## Densities of states near the Fermi level across crystals of two elements

We calculated the densities of states near the Fermi level of 9 crystals of two elements. The method was LDA (VWN), and the runs were done in FLEUR. The structures were relaxed beforehand. That was done with PBE. The mean atomic mass needs no calculation of this kind. You can read it off the formula.

| crystal | structure | DOS within 0.2 eV of the Fermi level (states/eV per atom) | mean atomic mass (u) |
|---|---|---|---|
| NbN | WC type | 0.12 | 53 |
| PtSn4 | Ccce | 0.36 | 134 |
| CuMo3 | R-3m | 1.04 | 88 |
| NbW7 | Im-3m | 0.45 | 172 |
| Ni3Sb | Pmmn | 0.78 | 74 |
| MnS | rock salt | 0.61 | 43 |
| CaGa4 | I4/mmm | 0.25 | 64 |
| Ti5Nb | Pmmm | 1.76 | 55 |
| Cu3Pd | Cu3Au type | 0.38 | 74 |

In the table, Ti5Nb has the highest density of states near the Fermi level. That value is 1.76 states/eV per atom. At the other end sits NbN, with 0.12 states/eV per atom. The density of states near the Fermi level and the mean atomic mass do not track each other here. Knowing one tells you little about the other.